## Computed outward shift of the neighbours and maximum shift of a host atom, point defects in crystals that contain vanadium

This table gives calculated outward shift of the neighbours and maximum shift of a host atom of 7 point defects in crystals that contain vanadium. The calculations were done with MACE-MPA-0+D3(BJ) in MACE.

| crystal | crystal structure | defect | mean outward shift of neighbours (Å) | max. shift of a host atom (Å) |
|---|---|---|---|---|
| YVO4 | I4_1/amd | Y vacancy, cell of 35 atoms | 0.1 | 0.2 |
| LuVO4 | I4_1/a | O vacancy, cell of 23 atoms | 0.0 | 0.4 |
| Cs3ScV2O8 | P-3m1 | O vacancy (2-fold site), cell of 27 atoms | 0.2 | 0.2 |
| Mg2V2O7 | C2/m | O vacancy (4-fold site), cell of 32 atoms | 0.2 | 0.7 |
| Li4VSbO6 | C2 | O vacancy (site 2 of 3), cell of 35 atoms | 0.1 | 0.3 |
| MgV2O6 | Amm2 | O vacancy (2-fold site), cell of 35 atoms | 0.0 | 0.5 |
| TiVAl2O6 | R-3 | O vacancy, cell of 39 atoms | 0.1 | 0.2 |

Across these crystals, the maximum shift of a host atom varies without a clear dependence on the outward shift of the neighbours.